Calculated density and mean nearest-neighbour distance of crystals of space group R-3m that contain nickel

For 10 crystals of space group R-3m that contain nickel, the density and mean nearest-neighbour distance were calculated with PET-OMat-S using UPET and are given below. The column of mean atomic mass is taken from the formulae and does not depend on the calculations.

| crystal | density (g/cm³) | mean nearest-neighbour distance (Å) | mean atomic mass (u) |
|---|---|---|---|
| Li3Fe3NiO8 | 4.260 | 1.988 | 25 |
| Li3MnNi3O8 | 4.465 | 1.976 | 25 |
| Li3Ni3CuO8 | 4.598 | 1.957 | 26 |
| Al4CoNi2 | 5.136 | 2.443 | 41 |
| CoNi | 9.053 | 2.473 | 59 |
| Ni3Cu | 9.058 | 2.476 | 60 |
| NiGe | 8.167 | 2.505 | 66 |
| LaNi3 | 8.576 | 2.588 | 79 |
| Ni4Pt | 11.858 | 2.490 | 86 |
| Ni4PdPt | 11.099 | 2.384 | 89 |

In most cases, the mean nearest-neighbour distance is larger where the mean atomic mass is higher. An exception is formed by Ni4PdPt and Ni3Cu: Ni4PdPt has the higher mean atomic mass (89 u against 60 u), yet its mean nearest-neighbour distance is smaller (2.384 Å against 2.476 Å). With 2.588 Å, the mean nearest-neighbour distance of LaNi3 is the largest in the table. That of Li3Ni3CuO8, 1.957 Å, is the smallest. Calculations of this kind do not show whether all of these crystals can be made, and some of them exist only on paper.